Crystals that contain hafnium: effective electron mass and density

What follows are calculated effective electron mass and density for 14 crystals that contain hafnium. I did the calculations in the unnamed code at the PBEsol level. These results don't show which of the crystals can be made. Some of them exist only on paper.

| crystal | electron mass (mₑ) | density (g/cm³) |
|---|---|---|
| Hf2GeO6 (Immm) | 0.50 | 9.5 |
| ZrHfPb2O6 (Fm-3m) | 0.26 | 9.2 |
| BaSrHfSnO6 (P4/nmm) | 0.31 | 7.4 |
| SrCaHf2O6 (P4/mmm) | 0.48 | 7.0 |
| MgHfAl2O6 (P-3m1) | 1.56 | 5.6 |
| Sr2ZrHfO6 (P4/mcc) | 0.68 | 6.6 |
| ZrHf3Si4C8 (Cm) | 0.62 | 6.9 |
| HfPbN2 (Ima2) | 0.43 | 9.7 |
| ZrHfTi2O8 (C222) | 0.74 | 5.4 |
| Hf3SiGe2Sn2O16 (Pmm2) | 0.32 | 7.5 |
| Ba4Zr3HfO12 (P4/mmm) | 0.49 | 6.8 |
| SrHfAl2O6 (Imm2) | 1.11 | 6.7 |
| MgHfO3 (I4/mcm) | 0.32 | 6.8 |
| HfGeO4 (C2/m) | 0.48 | 6.8 |

As far as I can see, effective electron mass tends to drop as density rises in this set. Hf2GeO6 and MgHfO3 don't fit the trend. Although Hf2GeO6 has the higher density (9.5 g/cm³ versus 6.8 g/cm³), its effective electron mass is larger: 0.50 mₑ against 0.32 mₑ. I see this again for HfPbN2 against BaSrHfSnO6. The values of 9.7 g/cm³ and 7.4 g/cm³ make HfPbN2 the one with the higher density, whereas its effective electron mass, at 0.43 mₑ, is larger than the value for BaSrHfSnO6, 0.31 mₑ. Of all the crystals here, HfPbN2 has the highest density, 9.7 g/cm³, and ZrHfTi2O8 the lowest density, 5.4 g/cm³.